# Table of Poisson's ratio, Debye temperature and bulk modulus: crystals of space group C222

The table below lists the Poisson's ratio, Debye temperature and bulk modulus of 8 crystals of space group C222, as calculated with PET-OMAD-S in UPET 0.3.1.

```
crystal,Poisson's ratio,elastic Debye temperature (K),bulk modulus (GPa)
AlGa2In2Sb5,0.2762,219,44.1
AlIn4BBi4P2,0.3266,184,48.8
AuPdSn8,0.4104,136,61.0
Mg3Ag5,0.3439,250,78.6
Hf2TiSi6,0.2421,463,134.8
HfW2Si6,0.2266,497,185.8
WMo2Si6,0.2325,587,206.2
W2MoSi6,0.2355,547,210.7
```

On the whole, the Debye temperature is lower where the Poisson's ratio is higher, though the tendency is not without exceptions. The tendency has exceptions. One is Mg3Ag5, which has a higher Poisson's ratio than AlGa2In2Sb5 (0.3439 against 0.2762) but a Debye temperature of 250 K, higher than the 219 K of AlGa2In2Sb5. If we separate the 4 crystals that contain silicon from the rest, we find a mean Poisson's ratio of 0.2342 for them and of 0.3393 for the others.